Calculated values for crystals of space group I-4m2, density and mean nearest-neighbour distance

The following table gives calculated density and mean nearest-neighbour distance for 12 crystals of space group I-4m2. The calculations used Stillinger-Weber and were carried out in LAMMPS.

\begin{tabular}{lrr}
\hline
crystal & density (g/cm³) & mean nearest-neighbour distance (Å) \\
\hline
Zn4CdS5 & 4.3 & 2.37 \\
Zn3SeS2 & 4.5 & 2.37 \\
Zn2CdSeS2 & 4.7 & 2.42 \\
Zn4CdSe5 & 5.4 & 2.48 \\
Zn4CdTe5 & 5.7 & 2.66 \\
Zn2CdTe3 & 5.7 & 2.68 \\
Cd3TeSe2 & 5.8 & 2.66 \\
Zn2HgSe2S & 6.1 & 2.45 \\
Cd2HgSe3 & 6.6 & 2.62 \\
Cd3Hg2Te4Se & 6.8 & 2.75 \\
CdHg2Te3 & 7.3 & 2.80 \\
Hg3TeS2 & 7.9 & 2.59 \\
\hline
\end{tabular}

The density spans a range from 4.3 g/cm³ for Zn4CdS5 up to 7.9 g/cm³ for Hg3TeS2. The table shows a positive tendency between density and mean nearest-neighbour distance. A higher density mostly comes with a larger mean nearest-neighbour distance. When Hg3TeS2 and Zn2CdTe3 are compared, the tendency is reversed: Hg3TeS2 has the higher density, 7.9 g/cm³ against 5.7 g/cm³, yet its mean nearest-neighbour distance is smaller, 2.59 Å against 2.68 Å. Zn2HgSe2S and Zn4CdTe5 are a further exception. The density is higher for Zn2HgSe2S (6.1 g/cm³) than for Zn4CdTe5 (5.7 g/cm³), but the mean nearest-neighbour distance does not follow, since 2.45 Å for Zn2HgSe2S is smaller than 2.66 Å for Zn4CdTe5. A clean group trend appears in Zn4CdS5 4.3 g/cm³, Zn4CdSe5 5.4 g/cm³, Zn4CdTe5 5.7 g/cm³: as one element moves down its group, the density rises step by step.